Calculated minimum direct gaps of crystals that contain lead

The table below gives minimum direct gaps for 12 crystals that contain lead, calculated with HSE06@PBE using GPAW 26.7.0. The atomic positions and cell shapes were taken from a prior relaxation with PBEsol. The mean atomic mass in the table is not a result of the calculations. It follows directly from the formula.

<table>
<tr><th>crystal</th><th>mean atomic mass (u)</th><th>minimum direct gap (eV)</th></tr>
<tr><td>SiSn2PbO8 (I-4m2)</td><td>50.06</td><td>1.9</td></tr>
<tr><td>ZnCdGePbO6 (R3)</td><td>55.36</td><td>2.2</td></tr>
<tr><td>NbGaPb2O6 (P4/mmm)</td><td>67.30</td><td>2.7</td></tr>
<tr><td>TaPb2BiO6 (C2/m)</td><td>90.03</td><td>3.2</td></tr>
<tr><td>ZrSnPb2O6 (I4/m)</td><td>72.03</td><td>3.5</td></tr>
<tr><td>ZrHfPb2O6 (P4mm)</td><td>78.01</td><td>3.7</td></tr>
<tr><td>CsPbBr3 (Pnma)</td><td>115.96</td><td>3.7</td></tr>
<tr><td>ZrHfPb2O6 (Pm)</td><td>78.01</td><td>3.9</td></tr>
<tr><td>Sr2HfPbO6 (Fm-3m)</td><td>65.69</td><td>4.4</td></tr>
<tr><td>ZrAl2PbO6 (Imm2)</td><td>44.84</td><td>4.6</td></tr>
<tr><td>CaZrSnPbO6 (F-43m)</td><td>55.32</td><td>4.8</td></tr>
<tr><td>SrPbF4 (R-3m)</td><td>61.80</td><td>6.3</td></tr>
</table>

The largest minimum direct gap here is that of SrPbF4, 6.3 eV, and the smallest is that of SiSn2PbO8, 1.9 eV. The mean atomic mass and the minimum direct gap do not follow each other in any clear way here. A nearly equal mean atomic mass does not mean a similar minimum direct gap. ZnCdGePbO6 has 55.36 u and 2.2 eV, CaZrSnPbO6 has 55.32 u and 4.8 eV.